Below are 10 crystals that contain selenium. For each, the table gives elastic constant C12 and mean nearest-neighbour distance as calculated with PET-OMAD-S in UPET 0.3.1.

```
crystal      structure  C12 (GPa)  mean nearest-neighbour distance (Å)
ScSe         rock salt      28.78                               2.6980
Hg5TeSe4         I-4m2      29.54                               2.6772
Sb2Se         I4_1/amd      38.37                               2.8440
Cd8Te3Se4S        P3m1      39.37                               2.6568
ZnCd2Se3          P3m1      40.01                               2.5360
MgSe               R3m      42.74                               2.5693
Cd2SeS             R3m      44.21                               2.5504
Zn4TeSe2S          I-4      50.53                               2.4043
Li2Mg3As2Se     P4/mmm      51.94                               2.6640
NbCu3Se4         I-42m      69.29                               2.3860
```

For elastic constant C12, the top value is 69.29 GPa, for NbCu3Se4. The bottom value is 28.78 GPa, for ScSe. The elastic constant C12 mostly runs against the mean nearest-neighbour distance. A larger mean nearest-neighbour distance tends to mean a lower elastic constant C12. An example that breaks the trend is Li2Mg3As2Se, whose mean nearest-neighbour distance of 2.6640 Å is larger than the 2.5360 Å of ZnCd2Se3, but whose elastic constant C12 of 51.94 GPa is higher than the 40.01 GPa of ZnCd2Se3. Zn4TeSe2S and NbCu3Se4 have nearly the same mean nearest-neighbour distance, 2.4043 Å and 2.3860 Å. Their elastic constant C12 differs clearly: 50.53 GPa for Zn4TeSe2S, 69.29 GPa for NbCu3Se4.